### Results for films with (110) faces: mean nearest-neighbour distance, band gap and surface energy

For 8 films with (110) faces, the mean nearest-neighbour distance, band gap and surface energy were calculated with r2SCAN, using VASP, and are collected in the following table.

```
crystal        crystal structure    film  mean nearest-neighbour distance (Å)  band gap (eV)  surface energy (J/m²)
GaN(110)               rock salt   4.5 Å                                2.066            0.0                    2.4
TaNb2CN2(110)               I4mm   6.6 Å                                2.133            0.0                    1.6
Mg3BN3(110)               P4/mmm  10.9 Å                                1.744            0.8                    0.8
NbFeSb(110)         half-Heusler  10.4 Å                                2.471            0.0                    2.1
TiNbRu2(110)             Heusler   4.4 Å                                2.550            0.0                    2.2
NaNO2(110)                  Imm2   5.9 Å                                1.539            3.1                    0.2
TiRuTe(110)         half-Heusler   6.4 Å                                2.544            0.2                    1.4
CdSe(110)            zinc blende   8.8 Å                                2.605            1.8                    0.4
```

The mean nearest-neighbour distance is largest for CdSe(110) (2.605 Å) and smallest for NaNO2(110) (1.539 Å). In this table, the mean nearest-neighbour distance does not follow the band gap in any clear way.